For 9 crystals of space group Cmcm, the table gives the formation energy and mean nearest-neighbour distance as calculated in UPET at the PET-OMat-S level.

| crystal | formation energy (eV/atom) | mean nearest-neighbour distance (Å) |
|---|---|---|
| CsKCl2 | −2.0630 | 3.195 |
| ScZnPd | −0.7080 | 2.713 |
| LaAl | −0.3621 | 2.974 |
| Rh3Te2 | −0.2677 | 2.657 |
| NiHS2 | −0.1908 | 1.942 |
| Nb3Ru | −0.1267 | 2.739 |
| Ag2S | −0.0734 | 2.443 |
| VC | −0.0530 | 2.031 |
| Fe2CoPd | 0.0434 | 2.476 |

Fe2CoPd has the highest formation energy in the table, 0.0434 eV/atom, and CsKCl2 has the lowest formation energy, −2.0630 eV/atom. Crystals with a higher formation energy mostly have a smaller mean nearest-neighbour distance. Fe2CoPd and NiHS2 run counter to this tendency. The formation energy of Fe2CoPd (0.0434 eV/atom) exceeds that of NiHS2 (−0.1908 eV/atom), whereas the mean nearest-neighbour distance of Fe2CoPd (2.476 Å) is larger than that of NiHS2 (1.942 Å).